# Computed band gaps for a set of crystals that contain sulfur

The band gaps given here for 8 crystals that contain sulfur were obtained by calculation, with MVS as the method and VASP as the code. Before these calculations, the crystal structures had been relaxed with a different method, HSE06+D3. The mean atomic mass is not a calculated result. It follows directly from the chemical formula.

```
crystal  structure  band gap (eV)  mean atomic mass (u)
H4CSN2      Pmc2_1            4.1                    10
SiS2        P2_1/c            3.9                    31
GeS2        P2_1/c            3.3                    46
NbS3           P-1            0.5                    47
SnS2        P2_1/c            3.1                    61
SnS2        P6_3mc            2.2                    61
WS2       P6_3/mmc            1.3                    83
Bi2S2O      P4/nmm            1.3                   100
```

Across the table, crystals with a larger band gap mostly have a lower mean atomic mass, although the link is not strict. Not every pair fits the tendency. The band gap of SnS2 (P2_1/c) (3.1 eV) is larger than that of NbS3 (0.5 eV), but the mean atomic mass of SnS2 (P2_1/c), 61 u, is higher than the 47 u found for NbS3.